**Tantalum-doped crystals that contain antimony: calculated distance to the site's neighbours and change in volume per atom**

Listed below are 6 tantalum-doped crystals that contain antimony with their distance to the site's neighbours and change in volume per atom, all calculated with r2SCAN in the unnamed code.

```
crystal      crystal structure                      defect  mean distance to neighbours (Å)  change in volume (%)
Ti4Co4SbAs3              P-43m  Ta-doped, cell of 24 atoms                            2.453                 0.729
HfTi2Pt4Sb4              I-42m  Ta-doped, cell of 44 atoms                            2.629                 0.359
LaSbO4                    Pbcn  Ta-doped, cell of 48 atoms                            2.002                -0.142
InSb               zinc blende  Ta-doped, cell of 32 atoms                            2.742                -0.582
Hf2AlPt2Sb               I-42d  Ta-doped, cell of 24 atoms                            2.939                -0.607
ZrHfSbAs                P6_3mc  Ta-doped, cell of 32 atoms                            2.772                -0.850
```

- Sorting by change in volume per atom shows a tendency: the larger the change in volume per atom, the smaller the distance to the site's neighbours, with some departures.
- For Ta-doped Ti4Co4SbAs3 (change in volume per atom 0.729 %, distance to the site's neighbours 2.453 Å) and Ta-doped LaSbO4 (change in volume per atom -0.142 %, distance to the site's neighbours 2.002 Å), the tendency fails: the larger change in volume per atom belongs to Ta-doped Ti4Co4SbAs3, yet its distance to the site's neighbours is larger.
- At 0.729 %, the change in volume per atom of Ta-doped Ti4Co4SbAs3 is the largest listed. Ta-doped ZrHfSbAs sits at the other end with -0.850 %.